Calculated volume per atom and Poisson's ratio of crystals of four elements

For 8 crystals of four elements, we calculated the volume per atom and Poisson's ratio with SevenNet-0, using SevenNet. The results are collected in the table below.

```json
[
  {"crystal": "Li4Ag4S3O", "structure": "Imm2", "volume per atom (Å³)": 20.7, "Poisson's ratio": 0.392},
  {"crystal": "Sr4IrRuO8", "structure": "C2/m", "volume per atom (Å³)": 14.2, "Poisson's ratio": 0.346},
  {"crystal": "TaNbIn2O8", "structure": "P2", "volume per atom (Å³)": 12.6, "Poisson's ratio": 0.342},
  {"crystal": "AlGaSbP", "structure": "Pm", "volume per atom (Å³)": 24.8, "Poisson's ratio": 0.338},
  {"crystal": "Ga3InSbAs3", "structure": "Amm2", "volume per atom (Å³)": 26.7, "Poisson's ratio": 0.316},
  {"crystal": "ScFeBi2O6", "structure": "R3", "volume per atom (Å³)": 13.4, "Poisson's ratio": 0.285},
  {"crystal": "HfTi3CN3", "structure": "P4mm", "volume per atom (Å³)": 10.4, "Poisson's ratio": 0.284},
  {"crystal": "Ba2ZrTiO6", "structure": "P4mm", "volume per atom (Å³)": 14.3, "Poisson's ratio": 0.251}
]
```

We see no clear connection between the volume per atom and the Poisson's ratio among these crystals.